# Crystals that contain vanadium: density of states near the Fermi level, volume per atom, formation energy and density

Calculations with PBE, run in GPAW 26.7.0, provide the density of states near the Fermi level, volume per atom, formation energy and density of the 16 crystals that contain vanadium listed below.

```
crystal       structure  DOS within 0.2 eV of the Fermi level (states/eV per atom)  volume per atom (Å³)  formation energy (eV/atom)  density (g/cm³)
NbVO4             I-4m2                                                      0.506                 12.38                       -2.47              4.6
Ti2VWSi4           Pmm2                                                      0.519                 14.52                       -0.35              6.3
TiVGe2             R-3m                                                      0.788                 16.63                       -0.19              6.1
VWN2               Pmm2                                                      0.490                  9.54                       -0.67             11.4
VSi2             P6_422                                                      0.587                 12.86                       -0.48              4.6
VW            CsCl type                                                      0.809                 14.67                       -0.07             13.3
VW2N3               R32                                                      0.553                  9.79                       -0.52             13.0
VPtSi      half-Heusler                                                      0.810                 16.50                       -0.43              9.2
V2AlC          P6_3/mmc                                                      0.576                 12.10                       -0.54              4.8
Li2VSe2           P-4m2                                                      0.424                 21.55                       -0.82              3.4
Nb3VN4            Pm-3m                                                      0.560                 10.37                       -0.97              7.7
Ba2VAlSe6        P4/mmm                                                      0.747                 25.65                       -1.07              5.4
V6AlSb             Pm-3                                                      1.542                 14.55                       -0.17              6.5
NbV2Ga             Ama2                                                      1.579                 15.05                       -0.14              7.3
V5W3Ge             Fmm2                                                      1.044                 14.49                       -0.03             11.2
NbV2Si6            C222                                                      0.518                 13.55                       -0.48              4.9
```

A higher density of states near the Fermi level is usually accompanied by a higher formation energy in this table. An exception is Ba2VAlSe6 compared with NbV2Si6. Its density of states near the Fermi level is higher: 0.747 states/eV per atom versus 0.518 states/eV per atom. Its formation energy is lower: -1.07 eV/atom versus -0.48 eV/atom.